**Calculated mean nearest-neighbour distance, interlayer binding energy and layer spacing for a set of sheets that contain selenium**

The mean nearest-neighbour distance, interlayer binding energy and layer spacing shown below for 10 sheets that contain selenium were calculated with PET-OMAD-S+D3(BJ), with every run done in UPET.

\begin{tabular}{lrrrr}
\hline
crystal & form & mean nearest-neighbour distance (Å) & binding energy of the two layers (J/m²) & layer spacing (Å) \\
\hline
Bi2Te2Se & parallel, Te over Se & 3.0117 & 0.6751 & 9.7534 \\
Sb2TeSe2 & turned 180°, Se over Te & 2.8404 & 0.6531 & 9.4929 \\
GaInTeSe & parallel, Se over Ga & 2.6095 & 0.5018 & 8.0439 \\
ZrSeS & turned 180°, S over Zr & 2.5744 & 0.6352 & 5.7952 \\
In2SeS & turned 180°, Se over In & 2.5676 & 0.4601 & 7.9921 \\
GaInSe2 & turned 180°, Se over Ga & 2.5366 & 0.4776 & 7.9633 \\
ZnSnSe2 & parallel, Se over Zn & 2.5285 & 0.5449 & 7.5931 \\
PtSe2 & parallel, Se over a deeper Se & 2.4882 & 0.9312 & 4.7269 \\
GaSe & turned 180°, Se over Ga & 2.4281 & 0.4708 & 7.7462 \\
SiSeS & turned 180°, Se over Se & 2.3508 & 0.5325 & 5.6747 \\
\hline
\end{tabular}

Of all the crystals in the table, Bi2Te2Se has the largest mean nearest-neighbour distance (3.0117 Å) and SiSeS has the smallest mean nearest-neighbour distance (2.3508 Å). In this set, a larger mean nearest-neighbour distance generally comes with a larger layer spacing, although the relation is not strict.

Compare ZrSeS and GaInSe2. The mean nearest-neighbour distance of ZrSeS (2.5744 Å) is larger than that of GaInSe2 (2.5366 Å), but the layer spacing of ZrSeS (5.7952 Å) is smaller than that of GaInSe2 (7.9633 Å). With almost equal mean nearest-neighbour distance, 2.5744 Å for ZrSeS and 2.5676 Å for In2SeS, the two crystals still differ clearly in layer spacing: 5.7952 Å and 7.9921 Å.